For 12 crystals of three elements, the table gives the effective electron mass and minimum direct gap as calculated with optB88-vdW in CP2K 2026.2. The calculations use structures previously relaxed with PBE+D3(BJ).

```
crystal  structure  electron mass (mₑ)  minimum direct gap (eV)
In4SeS3       P3m1                0.11                    0.554
W2TeS3        Imm2                0.45                    0.727
Sn3SeS5       P3m1                0.37                    1.127
PtSnS4        P3m1                0.55                    1.336
W2TeSe3     P2_1/m                0.58                    1.040
W4Te3S5         Cm                0.53                    1.004
GaAsP2          Cm                0.25                    0.604
CdPbTe2        R3m                0.32                    0.812
GaInSe2     P6_3mc                0.07                    0.331
WMo3S8       P-6m2                0.61                    1.578
WMoS4         Pmma                0.60                    1.465
Al4SeS3       P3m1                0.51                    2.468
```

Crystals with a larger minimum direct gap tend to have a larger effective electron mass. One exception is Al4SeS3, whose minimum direct gap (2.468 eV) is larger than that of W2TeSe3 (1.040 eV) while its effective electron mass (0.51 mₑ) is smaller than that of W2TeSe3 (0.58 mₑ). The 8 crystals that contain sulfur have a mean minimum direct gap of 1.282 eV, the others one of 0.697 eV. Al4SeS3 has the largest minimum direct gap in the table (2.468 eV), and GaInSe2 has the smallest minimum direct gap (0.331 eV).